Results for point defects in crystals that contain aluminium: maximum gap near the Fermi level, maximum atomic spin moment and distance to the site's neighbours

This table holds maximum gap near the Fermi level, maximum atomic spin moment and distance to the site's neighbours for 12 point defects in crystals that contain aluminium. The values come from PBEsol calculations run in VASP.

\begin{tabular}{lrrrrr}
\hline
crystal & crystal structure & defect & max. gap near the Fermi level (eV) & max. spin moment of an atom (μB) & mean distance to neighbours (Å) \\
\hline
Al2O3 & R-3c & Mn-doped, cell of 40 atoms & 2.0 & 3.580 & 1.99 \\
AlInS3 & R3c & Ti-doped, cell of 30 atoms & 1.1 & 0.685 & 2.46 \\
AlGa2In2P5 & R3m & Ti-doped, cell of 30 atoms & 0.5 & 0.650 & 2.38 \\
AlGaO3 & R32 & 12.5\% Ge & 3.0 & 0.309 & 2.07 \\
AlN & wurtzite & 12.5\% C & 3.2 & 0.304 & 1.95 \\
GaAl3N4 & P-43m & C-doped, cell of 32 atoms & 2.5 & 0.248 & 1.96 \\
AlAgS2 & I-42d & As-doped, cell of 32 atoms & 1.2 & 0.225 & 2.47 \\
Al2TeSe & – & Bi-doped, sheet, cell of 36 atoms & 1.2 & 0.217 & 2.70 \\
Al4CdO7 & C2/c & 6.25\% Hg & 2.3 & 0.187 & 2.18 \\
AlF3 & ReO3 type & 11.1\% Zn & 7.1 & 0.176 & 1.93 \\
Al5Ga3N8 & P3m1 & 11.1\% Pb & 1.3 & 0.166 & 2.25 \\
ScAl2InN4 & I-4 & 12.5\% Cd, −1\% biaxial strain in the (001) plane & 1.9 & 0.126 & 2.20 \\
\hline
\end{tabular}

For these crystals, the maximum atomic spin moment and the maximum gap near the Fermi level show no evident connection.